Calculated effective electron mass and minimum direct gap of crystals of three elements

We calculated the effective electron mass and minimum direct gap for 17 crystals of three elements with PBE+D3(BJ) in GPAW, and the results are listed below. The crystal structures themselves come from an earlier relaxation with PBE, a separate method. The mean atomic mass only depends on which atoms are in the formula, so it is not part of the calculated results.

| crystal | structure | mean atomic mass (u) | electron mass (mₑ) | minimum direct gap (eV) |
|---|---|---|---|---|
| CsClO4 | F-43m | 38.73 | 0.57 | 5.404 |
| SrBrF | P4/nmm | 62.17 | 0.33 | 4.991 |
| SiGeO4 | C2 | 27.45 | 0.59 | 4.228 |
| Si3GeO8 | C2/m | 23.74 | 0.42 | 3.554 |
| SnSiO4 | Cc | 35.13 | 0.75 | 2.884 |
| MgZn3S4 | Cm | 43.59 | 0.19 | 2.250 |
| LuGa3O6 | Cm | 48.01 | 0.29 | 2.154 |
| Mg4Te3Se | P3m1 | 69.87 | 0.20 | 1.972 |
| Al2B3As5 | C2 | 46.10 | 0.36 | 1.621 |
| Na2SO | P31m | 23.51 | 0.49 | 1.552 |
| MgZnSe2 | P3m1 | 61.91 | 0.13 | 1.536 |
| AlGaS3 | R-3 | 38.58 | 0.13 | 1.529 |
| Al2B3Sb5 | C2 | 69.52 | 0.31 | 1.301 |
| MgZn3Te4 | Cm | 91.36 | 0.10 | 1.183 |
| Lu2CdS4 | spinel | 84.37 | 0.22 | 1.125 |
| Zn4Te3Se | P3m1 | 90.41 | 0.09 | 0.600 |
| Cu2ICl | Pmc2_1 | 72.36 | 0.16 | 0.525 |

Crystals with a larger effective electron mass mostly have a larger minimum direct gap as well. The trend is not followed by Na2SO and MgZn3S4. The effective electron mass of Na2SO is larger (0.49 mₑ, against 0.19 mₑ for MgZn3S4), while the minimum direct gap of Na2SO, at 1.552 eV, is smaller than the 2.250 eV of MgZn3S4. The largest effective electron mass belongs to SnSiO4 (0.75 mₑ), and the smallest to Zn4Te3Se (0.09 mₑ).